Using mBJ in VASP, we computed the band gaps of 13 crystals that contain titanium. The table summarizes these results. The crystal structures were relaxed beforehand with PBEsol. The calculations do not produce the mean atomic mass. We obtain it from the formula of each crystal.

| crystal | band gap (eV) | mean atomic mass (u) |
|---|---|---|
| TiSiC2 (P6_3mc) | 1.725 | 25.0 |
| HfTiO4 (P2_1) | 3.510 | 48.4 |
| TiGeO3 (P4mm) | 2.114 | 33.7 |
| Ti4Zn3SnO12 (Im-3) | 1.498 | 34.9 |
| TiCu2SnO6 (R3) | 0.000 | 39.0 |
| HfTiRu2O8 (P4mm) | 2.067 | 46.4 |
| TiO2 (P6_222) | 4.257 | 26.6 |
| TiGeO4 (Cmmm) | 2.530 | 30.7 |
| Sr2HfTiO6 (I4/m) | 3.815 | 49.8 |
| Ca2TiSiO6 (Fm-3m) | 3.425 | 25.2 |
| TiGeN2O (Cc) | 3.354 | 32.9 |
| Ti2MnNiO6 (R3) | 1.704 | 30.5 |
| Li2TiO3 (C2/c) | 3.648 | 18.3 |

The band gap spans from 0.000 eV for TiCu2SnO6 to 4.257 eV for TiO2. The band gap and the mean atomic mass show no clear relation in this table.